We calculated the density and formation energy of 10 crystals that contain silicon with rSCAN in VASP. The table gives the values.

```
crystal     structure  density (g/cm³)  formation energy (eV/atom)
SrAl2Si2        P-3m1            2.916                       -0.37
SnSiO4            I-4            3.271                       -2.27
Zr3Si5C8          P-4            4.276                       -0.14
InSi         wurtzite            4.424                        0.46
Si5Ge3PbC3       P3m1            5.196                        0.27
ZrTi2TaSi8       Pmm2            5.484                       -0.50
TiVSiGe          Pmm2            5.707                       -0.33
WSi3C4           P3m1            6.006                       -0.04
Ru4Si3Sn           R3            8.890                       -0.42
NiPdPt2Si2      P-4m2           11.543                       -0.64
```

The density did not follow the formation energy in any clear way across these crystals. InSi gave the highest formation energy of all the crystals listed (0.46 eV/atom), and SnSiO4 gave the lowest formation energy (-2.27 eV/atom).